For each of 13 films with (0001) faces, the table lists the surface energy and mean nearest-neighbour distance. These are computed values, obtained with PET-OMAD-S as implemented in UPET.

```
crystal         crystal structure    film  surface energy (J/m²)  mean nearest-neighbour distance (Å)
Ti(0001)                      hcp  11.5 Å                   1.92                               2.7739
BaMo3Se3(0001)             P6_3/m  11.2 Å                   0.92                               2.6802
TiC(0001)                P6_3/mmc  17.2 Å                   1.92                               2.0698
Al(0001)                 P6_3/mmc   7.1 Å                   0.97                               2.8326
Zn3Cu(0001)              P6_3/mmc   8.6 Å                   1.05                               2.6052
ScHf3(0001)              P6_3/mmc   7.6 Å                   1.62                               3.0327
Si3N4(0001)                P6_3/m   4.4 Å                   2.96                               1.6675
GeO2(0001)                 P3_121   9.4 Å                   1.00                               1.7459
Mg3Au(0001)              P6_3/mmc  12.9 Å                   0.88                               2.7360
ScZn3(0001)              P6_3/mmc   8.6 Å                   1.28                               2.6784
Rh3Mo(0001)              P6_3/mmc   4.4 Å                   2.21                               2.5009
Li2AgP(0001)             P6_3/mmc   3.8 Å                   0.49                               2.4792
Ga2InAu2(0001)           P6_3/mmc   6.6 Å                   0.71                               2.5909
```

The largest mean nearest-neighbour distance in the table belongs to ScHf3(0001), at 3.0327 Å. The smallest belongs to Si3N4(0001), at 1.6675 Å. The surface energy does not follow the mean nearest-neighbour distance in any clear way here. With a mean nearest-neighbour distance of 2.5009 Å for Rh3Mo(0001) and 2.4792 Å for Li2AgP(0001), the two are almost equal in mean nearest-neighbour distance. Their surface energy, however, differs clearly: 2.21 J/m² against 0.49 J/m².